### Density and mean nearest-neighbour distance across crystals of space group I4/mmm

Below you'll find 16 crystals of space group I4/mmm with their density and mean nearest-neighbour distance. These are calculated values. The method was LDA, run in GPAW. Unlike the other columns, the mean atomic mass is fixed by the formula.

```
crystal   density (g/cm³)  mean nearest-neighbour distance (Å)  mean atomic mass (u)
W2Mo               16.847                               2.7047                   155
CuPt2              18.585                               2.6103                   151
Bi2TeO2             9.948                               2.5237                   116
Rh                 12.544                               2.6286                   103
SrGa2Cd2            6.911                               2.7348                    90
CeRu2Si2            8.106                               2.5180                    80
CaPd2Ge2            7.421                               2.6147                    80
NbGe2               8.455                               2.7308                    79
Ca2Sb               3.823                               3.1283                    67
BaCu2S2             6.094                               2.5137                    66
LaC2                5.584                               1.7263                    54
SrFe2P2             5.624                               2.3561                    52
Ca2As               3.404                               2.9448                    52
BaMg2Si2            3.554                               2.7529                    48
TiAl3               3.525                               2.6733                    32
Li2CN2              1.595                               1.5483                    11
```

Ca2Sb comes out with the largest mean nearest-neighbour distance, 3.1283 Å. At the other end is Li2CN2, with 1.5483 Å. I see no clear relation between mean atomic mass and mean nearest-neighbour distance in this table.